## Crystals that contain magnesium: Grüneisen parameter, Debye temperature, longitudinal speed of sound and Young's modulus

The table lists the Grüneisen parameter, Debye temperature, longitudinal speed of sound and Young's modulus of 8 crystals that contain magnesium, calculated with PET-OMAD-S in UPET 0.3.1.

| crystal | Grüneisen parameter at 300 K | elastic Debye temperature (K) | longitudinal speed of sound (km/s) | Young's modulus (GPa) |
|---|---|---|---|---|
| MgZn2Te3 (I-4m2) | 0.91 | 203.83 | 3.665 | 47.38 |
| Na4Mg3ZnAs4 (I-42m) | 1.39 | 287.26 | 4.263 | 49.60 |
| Mg4Ni3AgSb4 (P-43m) | 1.62 | 313.81 | 4.611 | 103.15 |
| MgS (zinc blende) | 0.54 | 346.09 | 6.183 | 47.97 |
| MgSc (CsCl type) | 1.31 | 354.10 | 5.532 | 59.61 |
| MgRh (CsCl type) | 1.78 | 399.50 | 5.330 | 160.37 |
| LiMgN (half-Heusler) | 1.38 | 873.08 | 9.300 | 193.50 |
| MgTiB4 (Pmmm) | 1.10 | 1126.05 | 10.806 | 409.81 |

Of the crystals listed, MgTiB4 has the highest Young's modulus, 409.81 GPa, and MgZn2Te3 has the lowest, 47.38 GPa. As a rule, a higher Young's modulus goes with a higher Debye temperature, though not in every case. The tendency does not hold for Na4Mg3ZnAs4 and MgS. The Young's modulus of Na4Mg3ZnAs4, 49.60 GPa, is higher than that of MgS, 47.97 GPa, but its Debye temperature, 287.26 K, is lower than the 346.09 K of MgS.